### Crystals of space group R-3m compared by elastic constant C11, shear modulus and volume per atom

This table covers 11 crystals of space group R-3m and gives elastic constant C11, shear modulus and volume per atom for each. The values come from EAM calculations run in LAMMPS.

| crystal | C11 (GPa) | shear modulus (GPa) | volume per atom (Å³) |
|---|---|---|---|
| ZrTaW2Mo4 | 385 | 105 | 16.64 |
| PdPt4 | 373 | 63 | 14.94 |
| Pd5Pt3 | 361 | 64 | 14.66 |
| FeCo2Au4 | 249 | 44 | 14.58 |
| Fe2NiPt | 259 | 43 | 11.96 |
| Fe5Cu3 | 208 | 33 | 11.89 |
| AlCo4Ni2Pt | 300 | 51 | 11.80 |
| Fe5Co4Ni | 307 | 63 | 11.40 |
| CoNi2Cu2 | 267 | 69 | 11.32 |
| Fe2Co3Ni3 | 268 | 37 | 11.28 |
| Ni5Cu3 | 290 | 79 | 11.22 |

Sort the rows by shear modulus, and the elastic constant C11 mostly rises along with it. One exception is Ni5Cu3. Its shear modulus is higher than that of PdPt4, 79 GPa against 63 GPa. Yet its elastic constant C11 is lower, 290 GPa against 373 GPa. No crystal in the table exceeds ZrTaW2Mo4 in elastic constant C11, at 385 GPa. None falls below Fe5Cu3, at 208 GPa.